Point defects in crystals that contain vanadium compared by distance to the site's neighbours and maximum atomic spin moment

For 11 point defects in crystals that contain vanadium, the following table gives the distance to the site's neighbours and maximum atomic spin moment as calculated with PBE+D3(BJ) in VASP.

```
crystal    crystal structure                      defect  mean distance to neighbours (Å)  max. spin moment of an atom (μB)
VSn4Se5S5                 Cm                      10% Cl                           2.7102                              1.56
V2TeSeS2                P3m1                    12.5% Sc                           2.7075                              1.02
VBiSe4                 P-6m2  Pb-doped, cell of 24 atoms                           2.9178                              1.00
VWSe4                  P-6m2  Sc-doped, cell of 24 atoms                           2.6126                              0.89
VMoSeS3                 P3m1                     8.33% P                           2.3602                              0.82
VMoSe2S2                P3m1                    16.7% Bi                           2.7268                              0.76
ScVSe2S2                P3m1  Br-doped, cell of 24 atoms                           2.5795                              0.74
VWS4                   P-6m2  Ga-doped, cell of 24 atoms                           2.4382                              0.73
VWTe2S2                P-6m2                      25% Sb                           2.8250                              0.65
VMoTeS3                 P3m1  In-doped, cell of 24 atoms                           2.4786                              0.62
VReS4                  P-6m2                      25% Sb                           2.7908                              0.42
```

The distance to the site's neighbours does not follow the maximum atomic spin moment in any obvious way across this set of crystals. Of all the crystals in the table, Pb-doped VBiSe4 has the largest distance to the site's neighbours at 2.9178 Å, while VMoSeS3 with 8.33% P has the smallest distance to the site's neighbours at 2.3602 Å. If we split the table, the 3 crystals that contain molybdenum come to a mean distance to the site's neighbours of 2.5219 Å, against 2.6977 Å for all others.